### Crystals of space group Imm2: volume per atom, formation energy and density

This page gathers volume per atom, formation energy and density for 15 crystals of space group Imm2. None of these numbers are measured. They come from LDA calculations run in SIESTA 5.4.2. We list the mean atomic mass for reference. It is obtained from the formula alone.

| crystal | mean atomic mass (u) | volume per atom (Å³) | formation energy (eV/atom) | density (g/cm³) |
|---|---|---|---|---|
| Hg5Te4Se | 159 | 32.416 | −0.125 | 8.16 |
| ZnHg2Te2Se | 133 | 30.202 | −0.172 | 7.34 |
| CuAuSn2 | 124 | 19.879 | −0.076 | 10.40 |
| In5Sb3P2 | 100 | 30.070 | −0.111 | 5.53 |
| AlIn4Sb3P2 | 91 | 29.084 | −0.130 | 5.22 |
| ZrHf2W2N5 | 89 | 10.699 | −1.672 | 13.75 |
| Ga3In2Sb3P2 | 87 | 26.608 | −0.163 | 5.40 |
| Ga2InAs3 | 80 | 24.159 | −0.280 | 5.49 |
| VW3S8 | 72 | 16.563 | −1.209 | 7.18 |
| MnZnCdS3 | 55 | 21.098 | −0.590 | 4.31 |
| TiMo3S8 | 49 | 16.871 | −1.303 | 4.86 |
| Hf2TiVO8 | 49 | 10.917 | −3.521 | 7.40 |
| Si2GeSnC2 | 45 | 14.616 | 0.218 | 5.14 |
| ZrSi4Ge2C3 | 38 | 14.508 | 0.084 | 4.40 |
| Si4GeSnC4 | 35 | 12.705 | 0.084 | 4.60 |

If you compare pairs of crystals, the one with the higher mean atomic mass mostly also has the higher density. Compare AlIn4Sb3P2 with Hf2TiVO8: AlIn4Sb3P2 has a higher mean atomic mass (91 u versus 49 u), and still its density of 5.22 g/cm³ is lower than the 7.40 g/cm³ of Hf2TiVO8. Density is mean atomic mass over volume per atom, so heavier atoms can be outweighed by a larger volume. That is what happens for AlIn4Sb3P2: its volume per atom is 29.084 Å³, against 10.917 Å³ for Hf2TiVO8, and this makes it the less dense crystal. The 3 crystals that contain germanium have a mean density of 4.71 g/cm³. For the others the mean is 7.09 g/cm³. ZrHf2W2N5 comes out on top in density, at 13.75 g/cm³, while MnZnCdS3 sits at the bottom with 4.31 g/cm³.